# The formation energy and mean nearest-neighbour distance of crystals that contain lutetium as calculated

I used MACE 0.3.16 with MACE-MPA-0 to calculate the formation energy and mean nearest-neighbour distance of 8 crystals that contain lutetium. The table collects the results. Unlike the other columns, the mean atomic mass comes from the formula, not from the calculations.

| crystal | formation energy (eV/atom) | mean nearest-neighbour distance (Å) | mean atomic mass (u) |
|---|---|---|---|
| LuYO3 (R-3c) | -3.62 | 2.1823 | 62.4 |
| LaLuAl2O6 (Imm2) | -3.45 | 1.9904 | 46.4 |
| LaLuAl2O6 (P4/nbm) | -3.42 | 1.9888 | 46.4 |
| LuYSi2O7 (C2/c) | -3.42 | 1.7500 | 39.3 |
| LaLuCO (R3m) | -1.71 | 2.4605 | 85.5 |
| LuInN2 (P4/mmm) | -0.84 | 2.3528 | 79.5 |
| LuAl2 (cubic Laves) | -0.49 | 2.8961 | 76.3 |
| GdLuIn2 (Heusler) | -0.45 | 3.2537 | 140.5 |

The mean nearest-neighbour distance tends to grow with the formation energy, with some exceptions. I note LuYSi2O7 and LuYO3 as one departure from the rule. The formation energy of LuYSi2O7 (-3.42 eV/atom) is higher than that of LuYO3 (-3.62 eV/atom), and still its mean nearest-neighbour distance, 1.7500 Å, is smaller than 2.1823 Å. In this table the highest formation energy belongs to GdLuIn2, with -0.45 eV/atom, and the lowest formation energy to LuYO3, with -3.62 eV/atom. I split the table into the 5 crystals that contain oxygen and the others. The mean formation energy is -3.12 eV/atom for the first group and -0.59 eV/atom for the second.